Band gaps computed for crystals of space group P-4m2

For 7 crystals of space group P-4m2, the table gives the band gaps as calculated in FLEUR at the LDA (VWN) level. Before the calculations, each structure was relaxed using PBEsol. The column for mean atomic mass comes from the formula, not from the calculations. Band gaps calculated with LDA (VWN) are usually smaller than measured ones.

```
crystal   band gap (eV)  mean atomic mass (u)
SiGePb2             0.0                128.78
LaTaO4              1.9                 63.98
YTaO4               2.3                 55.64
ScTaO4              2.5                 48.32
In4Sb3As            0.0                112.44
ZrHfO4              4.2                 55.62
Ga3AlAs4            0.6                 66.98
```

The band gap decreases at every step of the series ScTaO4 2.5 eV, YTaO4 2.3 eV, LaTaO4 1.9 eV, where only one element changes down a group. The mean atomic mass and the band gap tend to move in opposite directions: a higher mean atomic mass usually comes with a smaller band gap. ZrHfO4 and ScTaO4 go against this tendency. ZrHfO4 has the higher mean atomic mass (55.62 u against 48.32 u), yet its band gap is larger: 4.2 eV against 2.5 eV. YTaO4 and ZrHfO4 share almost the same mean atomic mass (55.64 u and 55.62 u). The band gap still differs clearly, 2.3 eV for YTaO4 against 4.2 eV for ZrHfO4. The mean band gap is 2.7 eV among the 4 crystals that contain oxygen and 0.2 eV among the rest.